# Calculated effective electron mass and maximum zone-centre phonon frequency without LO shift of crystals that contain carbon

Below are the effective electron mass and maximum zone-centre phonon frequency without LO shift of 11 crystals that contain carbon. None of these numbers comes from experiment. They were all calculated in GPAW 26.7.0 at the PBEsol level.

\begin{tabular}{lrrr}
\hline
crystal & structure & electron mass (mₑ) & max. phonon at Γ, no LO shift (cm⁻¹) \\
\hline
SiCO4 & C222\_1 & 0.6 & 1201.03 \\
SiC & zinc blende & 0.3 & 787.83 \\
CdCO3 & R-3c & 0.6 & 1370.69 \\
ZrGeC2 & P3m1 & 0.5 & 669.73 \\
Si3SnC4 & Amm2 & 0.3 & 833.60 \\
BaCdC2O6 & R-3m & 0.7 & 1411.27 \\
GeCO4 & F-43m & 0.6 & 1258.02 \\
Si3C5 & P-43m & 0.6 & 888.82 \\
In4SeC2S & I-4 & 0.1 & 619.84 \\
SiSnC2 & P6\_3mc & 0.4 & 884.88 \\
CsLuC2O6 & C2/c & 1.0 & 1517.83 \\
\hline
\end{tabular}

Now compare effective electron mass and maximum zone-centre phonon frequency without LO shift. Crystals with a larger effective electron mass mostly have a higher maximum zone-centre phonon frequency without LO shift as well. This is a tendency, not a strict rule. The trend does not hold for every pair. Compare ZrGeC2 with Si3SnC4. The effective electron mass of ZrGeC2 is 0.5 mₑ, that of Si3SnC4 is 0.3 mₑ. But the maximum zone-centre phonon frequency without LO shift of ZrGeC2 is lower, at 669.73 cm⁻¹ against 833.60 cm⁻¹. Compare two groups. Group one: the 5 crystals that contain oxygen, with a mean maximum zone-centre phonon frequency without LO shift of 1351.77 cm⁻¹. Group two: the rest, with 780.78 cm⁻¹. In this set, CsLuC2O6 has the highest maximum zone-centre phonon frequency without LO shift: 1517.83 cm⁻¹. In4SeC2S lies at the other end, with 619.84 cm⁻¹.